We used the unnamed code with PBEsol to calculate the Drude plasma energy, basal-plane phonon-limited resistivity at 300 K and minimum optical phonon frequency of 12 crystals that contain nickel, and the table summarizes what came out.

| crystal | Drude plasma energy (eV) | basal-plane phonon-limited resistivity at 300 K (μΩ cm) | min. optical phonon at Γ (cm⁻¹) |
|---|---|---|---|
| YNi2P2 (I4/mmm) | 4.19 | 18.76 | 144 |
| Al3NiRhIr (P4mm) | 4.80 | 10.62 | 106 |
| In2Ni3Pd (P-6m2) | 3.67 | 45.35 | 11 |
| TaAl3Ni2 (P4/mmm) | 4.76 | 13.67 | 108 |
| In4NiAu (P4/mmm) | 7.05 | 5.89 | 76 |
| Al3Ni2Ag (P4/mmm) | 7.03 | 6.69 | 80 |
| In4NiAg (P4/mmm) | 6.94 | 6.47 | 74 |
| ZrNiSi4 (R-3m) | 3.15 | 40.98 | 130 |
| AlNi (P4/mmm) | 7.19 | 5.58 | 302 |
| NiRhRu2 (P3m1) | 6.50 | 11.25 | 119 |
| AlNiRh (P3m1) | 5.31 | 8.04 | 106 |
| Al3NiCuRu (P4mm) | 5.29 | 11.51 | 126 |

At one end of the range sits AlNi, whose minimum optical phonon frequency is 302 cm⁻¹, and at the other end sits In2Ni3Pd, with 11 cm⁻¹. Within this table, the basal-plane phonon-limited resistivity at 300 K and the minimum optical phonon frequency show no clear relation to each other. The 3 crystals that contain indium have a mean minimum optical phonon frequency of 54 cm⁻¹, compared with 136 cm⁻¹ for the others.